Calculations with MACE-MPA-0 in MACE 0.3.16 provided the density, volume per atom and formation energy for the 17 crystals of space group Cmme in the following table. No calculation is needed for the mean atomic mass, which is determined by the formula.

| crystal | density (g/cm³) | volume per atom (Å³) | formation energy (eV/atom) | mean atomic mass (u) |
|---|---|---|---|---|
| PtRhPb4 | 13.175 | 23.7 | -0.1082 | 187.8 |
| Mg3AsP | 2.593 | 22.9 | -0.4805 | 35.8 |
| InAuO | 8.414 | 21.6 | -0.3329 | 109.3 |
| InAgO | 6.502 | 20.3 | -0.3779 | 79.6 |
| BaNi2AsP | 6.158 | 19.4 | -0.7239 | 72.1 |
| InAg3O2 | 6.718 | 19.4 | -0.2744 | 78.4 |
| InCuO | 6.088 | 17.7 | -0.5407 | 64.8 |
| TaNbW4 | 16.684 | 16.7 | -0.0621 | 168.2 |
| NbRe | 14.182 | 16.3 | -0.0067 | 139.6 |
| InCu3O2 | 5.920 | 15.8 | -0.5105 | 56.2 |
| PdRuOs4 | 17.978 | 14.9 | 0.5903 | 161.4 |
| Mg3CO | 2.391 | 14.0 | -0.5567 | 20.2 |
| HfCoNiSi2 | 8.619 | 13.6 | -0.7645 | 70.5 |
| Fe4PdRu | 9.037 | 13.2 | 0.1190 | 71.8 |
| RuMoSi4 | 6.528 | 13.1 | -0.4165 | 51.6 |
| LiCuO | 3.685 | 13.0 | -1.1410 | 28.8 |
| MgCuO2 | 5.074 | 9.8 | -1.7391 | 30.0 |

Of all entries, PdRuOs4 has the highest density (17.978 g/cm³) and Mg3CO the lowest (2.391 g/cm³). On the whole, the mean atomic mass follows the density, with a higher density usually accompanied by a higher mean atomic mass.

This does not hold for HfCoNiSi2 and InAgO. The density of HfCoNiSi2 is higher (8.619 g/cm³ against 6.502 g/cm³), while its mean atomic mass is lower (70.5 u against 79.6 u). Although its atoms are heavier, InAgO is the less dense of the two because they take up more room, 20.3 Å³ per atom against 13.6 Å³ for HfCoNiSi2.